This table contains 11 crystals of three elements. Their minimum direct gap, volume per atom and formation energy were not taken from experiment but calculated with LAK in VASP.

```json
[
  {"crystal": "ScInN2 (P4/mmm)", "minimum direct gap (eV)": 1.57, "volume per atom (Å³)": 12.4, "formation energy (eV/atom)": -0.976},
  {"crystal": "CaZrO3 (cubic perovskite)", "minimum direct gap (eV)": 4.38, "volume per atom (Å³)": 14.2, "formation energy (eV/atom)": -3.463},
  {"crystal": "Zn2TeSe (P-4m2)", "minimum direct gap (eV)": 1.69, "volume per atom (Å³)": 26.9, "formation energy (eV/atom)": -0.739},
  {"crystal": "MgZnTe2 (R3m)", "minimum direct gap (eV)": 1.94, "volume per atom (Å³)": 32.4, "formation energy (eV/atom)": -0.776},
  {"crystal": "AlInO3 (R3c)", "minimum direct gap (eV)": 3.21, "volume per atom (Å³)": 10.4, "formation energy (eV/atom)": -2.604},
  {"crystal": "PbTiO3 (P4mm)", "minimum direct gap (eV)": 3.44, "volume per atom (Å³)": 13.8, "formation energy (eV/atom)": -2.685},
  {"crystal": "ZrSiC2 (P3m1)", "minimum direct gap (eV)": 1.28, "volume per atom (Å³)": 13.6, "formation energy (eV/atom)": -0.118},
  {"crystal": "SnSiO4 (Cmmm)", "minimum direct gap (eV)": 3.18, "volume per atom (Å³)": 10.0, "formation energy (eV/atom)": -2.268},
  {"crystal": "KCaCl3 (cubic perovskite)", "minimum direct gap (eV)": 5.69, "volume per atom (Å³)": 30.6, "formation energy (eV/atom)": -2.574},
  {"crystal": "AlCuS2 (R3m)", "minimum direct gap (eV)": 0.29, "volume per atom (Å³)": 19.2, "formation energy (eV/atom)": -0.909},
  {"crystal": "ZrHgN2 (R-3m)", "minimum direct gap (eV)": 1.00, "volume per atom (Å³)": 14.2, "formation energy (eV/atom)": -0.326}
]
```

From these values, no systematic dependence of the volume per atom on the formation energy can be identified. A mean volume per atom of 12.1 Å³ is obtained for the 4 crystals that contain oxygen, compared with 21.3 Å³ for the others. The formation energy of AlInO3 is -2.604 eV/atom and that of KCaCl3 is -2.574 eV/atom, so the two are close in this respect. Their volume per atom, however, is 10.4 Å³ and 30.6 Å³ respectively.